**Calculated band gap, surface energy and ionisation energy of films that contain strontium**

Below are band gap, surface energy and ionisation energy for 13 films that contain strontium, as obtained from calculations with PBE in CP2K.

```
crystal          crystal structure    film  band gap (eV)  surface energy (J/m²)  ionisation energy (eV)
SrCaGe(001)                   Pnma   9.2 Å            0.1                    0.6                   2.408
NaSrP(10-10)                 P-62m  20.0 Å            0.6                    0.7                   2.631
SrCuP(11-20)              P6_3/mmc   8.3 Å            0.6                    0.9                   3.321
SrSiN2(010)                 P2_1/c  10.9 Å            2.0                    1.4                   3.464
SrAgSeF(100)                P4/nmm  10.5 Å            0.7                    0.6                   3.830
Sr2RuMoO6(100)                I4/m  11.2 Å            0.2                    1.2                   4.123
SrCaTeS(11-20)                 R3m  11.0 Å            1.6                    0.6                   4.162
SrTe2(001)                    Pa-3   7.9 Å            1.5                    0.3                   4.490
SrLiSbS3(001)               P2_1/c  12.1 Å            1.8                    0.3                   5.069
Sr2HfTiO6(100)                I4/m   5.7 Å            3.5                    0.9                   5.302
Sr2MgWO6(100)                 I4/m   8.4 Å            1.9                    1.3                   5.382
SrPbF4(11-20)                 R-3m   4.2 Å            5.2                    0.3                   6.764
SrMoGeO6(11-20)               P312   5.2 Å            2.4                    0.5                   7.552
```

- The band gap ranges from 0.1 eV for SrCaGe(001) to 5.2 eV for SrPbF4(11-20).
- Crystals with a larger band gap tend to have a higher ionisation energy as well.
- Compared with SrTe2(001), SrSiN2(010) has a larger band gap (2.0 eV against 1.5 eV) but a lower ionisation energy (3.464 eV against 4.490 eV), contrary to the tendency.